### Computed mean nearest-neighbour distance, formation energy and effective electron mass for a set of crystals that contain niobium

This table contains calculated mean nearest-neighbour distance, formation energy and effective electron mass for 12 crystals that contain niobium. Method: r2SCAN. Code: VASP. The column of mean atomic mass is obtained directly from the composition.

<table>
<tr><th>crystal</th><th>structure</th><th>mean nearest-neighbour distance (Å)</th><th>formation energy (eV/atom)</th><th>mean atomic mass (u)</th><th>electron mass (mₑ)</th></tr>
<tr><td>KBaHfNbO6</td><td>F-43m</td><td>2.1875</td><td>-3.297</td><td>54</td><td>0.532</td></tr>
<tr><td>NbSi2BiO8</td><td>I-4m2</td><td>1.7328</td><td>-2.537</td><td>41</td><td>1.558</td></tr>
<tr><td>LaScTaNbO8</td><td>I-4</td><td>1.9583</td><td>-3.415</td><td>49</td><td>2.642</td></tr>
<tr><td>KNaNbBiO6</td><td>F-43m</td><td>2.1630</td><td>-1.998</td><td>46</td><td>0.261</td></tr>
<tr><td>YNbCd2O6</td><td>Cc</td><td>2.0482</td><td>-2.455</td><td>50</td><td>0.657</td></tr>
<tr><td>NaNbN2</td><td>R-3m</td><td>2.2041</td><td>-1.043</td><td>36</td><td>0.628</td></tr>
<tr><td>Nb8Ag2O21</td><td>C2/m</td><td>1.9687</td><td>-2.664</td><td>42</td><td>1.656</td></tr>
<tr><td>NaSrHfNbO6</td><td>F-43m</td><td>2.1603</td><td>-3.254</td><td>48</td><td>0.523</td></tr>
<tr><td>NbFeSb</td><td>half-Heusler</td><td>2.5648</td><td>-0.254</td><td>90</td><td>0.325</td></tr>
<tr><td>NaNbO3</td><td>Amm2</td><td>2.0040</td><td>-2.776</td><td>33</td><td>0.516</td></tr>
<tr><td>NbGaO4</td><td>C2/m</td><td>1.8845</td><td>-2.614</td><td>38</td><td>1.765</td></tr>
<tr><td>Sc6TaNbO14</td><td>C2</td><td>2.0196</td><td>-3.565</td><td>35</td><td>1.795</td></tr>
</table>

The effective electron mass ranges from 0.261 mₑ for KNaNbBiO6 to 2.642 mₑ for LaScTaNbO8. A larger mean nearest-neighbour distance mostly goes with a smaller effective electron mass in these crystals.

A deviation: NaNbN2 has mean nearest-neighbour distance 2.2041 Å and effective electron mass 0.628 mₑ, while NaNbO3 has mean nearest-neighbour distance 2.0040 Å and effective electron mass 0.516 mₑ. Although the mean nearest-neighbour distance of NaNbN2 is larger, its effective electron mass is larger. Another exception concerns Sc6TaNbO14 and NbSi2BiO8. Although Sc6TaNbO14 has a larger mean nearest-neighbour distance than NbSi2BiO8 (2.0196 Å against 1.7328 Å), its effective electron mass is larger: 1.795 mₑ against 1.558 mₑ. Pair with matching mean nearest-neighbour distance but differing effective electron mass: YNbCd2O6 (2.0482 Å, 0.657 mₑ) and Sc6TaNbO14 (2.0196 Å, 1.795 mₑ).